### Computed shear modulus and elastic constant C13 of selected crystals that contain palladium

Table contents: shear modulus and elastic constant C13 of 10 crystals that contain palladium, from MACE-MPA-0 calculations performed with MACE.

```
crystal     structure  shear modulus (GPa)  C13 (GPa)
CuPdSn2         P-3m1                22.15         57
SrZrAl4Pd4       P4mm                22.52         87
AuPdSnBi         P3m1                18.30         56
Y2PdO4         I4/mmm                47.96         63
Fe5Co2Pd3      P4/mmm                62.58        154
Co2PdSi6        P-3m1                51.35        141
Co2PdRuSi8     P4/mmm                40.74        153
CuPdIr4        P4/mmm                57.56        144
Y4AlPd4Bi        P4/m                23.84         70
AuPd           P4/mmm                37.55        135
```

Among the listed crystals, shear modulus is highest for Fe5Co2Pd3 (62.58 GPa) and lowest for AuPdSnBi (18.30 GPa). In most cases the elastic constant C13 is higher where the shear modulus is higher. For Y2PdO4 and SrZrAl4Pd4 the trend does not hold: Y2PdO4 has the higher shear modulus (47.96 GPa, 22.52 GPa for SrZrAl4Pd4), and its elastic constant C13 of 63 GPa is lower than the 87 GPa of SrZrAl4Pd4. The tendency is also broken by Co2PdSi6 relative to Co2PdRuSi8: shear modulus of 51.35 GPa against 40.74 GPa, but elastic constant C13 of 141 GPa against 153 GPa, so the elastic constant C13 of Co2PdSi6 is lower despite its higher shear modulus. Averaged over the 3 crystals that contain cobalt, the shear modulus is 51.56 GPa. The other crystals average 32.84 GPa.